**The lattice parameter a, Debye temperature and density of crystals of space group Pm-3m that contain oxygen**

The table below lists the calculated lattice parameter a, Debye temperature and density of 7 crystals of space group Pm-3m that contain oxygen. All values were obtained with SevenNet-l3i5 in SevenNet 0.13.0.

```
crystal  a (Å)  elastic Debye temperature (K)  density (g/cm³)
Mg3ZnO4   4.28                            715              4.3
MgCd3O4   4.69                            385              6.8
Sc3ZnO    4.38                            382              4.3
Ca3PbO    4.88                            302              4.9
Sr3PbO    5.22                            202              5.7
La3YO     5.20                            175              6.2
Ba3PbO    5.56                            164              6.2
```

Among these crystals, Mg3ZnO4 has the highest Debye temperature, at 715 K, and Ba3PbO the lowest, at 164 K. As a rule, though not without exceptions, the Debye temperature falls as the lattice parameter a rises.

One departure from the rule concerns MgCd3O4 and Sc3ZnO. Although MgCd3O4 has the larger lattice parameter a (4.69 Å, compared with 4.38 Å), its Debye temperature of 385 K is higher than the 382 K of Sc3ZnO. The Debye temperature decreases without interruption in the series Ca3PbO 302 K, Sr3PbO 202 K, Ba3PbO 164 K, in which one element descends through its group.